Progress table: band gaps of crystals of space group P6_3/mmc

I have now computed band gaps for 11 crystals of space group P6_3/mmc with WC, running Elk, and the results are collected in the following table. All structures were relaxed beforehand with PBEsol, and I kept them fixed for the calculations reported here. Mean atomic masses follow from the formulas alone. They are not output of the calculations.

| crystal | band gap (eV) | mean atomic mass (u) |
|---|---|---|
| Li3P | 0.62 | 12.9 |
| LiH | 1.62 | 4.0 |
| HgTe | 0.00 | 164.1 |
| Na3P | 0.44 | 25.0 |
| Si | 0.31 | 28.1 |
| LaGaPb | 0.00 | 138.6 |
| Nb4AlC3 | 0.00 | 54.3 |
| Zr3C2 | 0.00 | 59.5 |
| NaH | 3.11 | 12.0 |
| ZrC | 0.00 | 51.6 |
| K3P | 0.27 | 37.1 |

Down the group, the band gap goes down at every step: Li3P 0.62 eV, Na3P 0.44 eV, K3P 0.27 eV. As far as I can see, the band gap tends to run against the mean atomic mass: where the mean atomic mass is higher, the band gap is usually smaller. I note an exception in NaH compared with LiH: its mean atomic mass is higher (12.0 u versus 4.0 u), while its band gap is larger (3.11 eV versus 1.62 eV).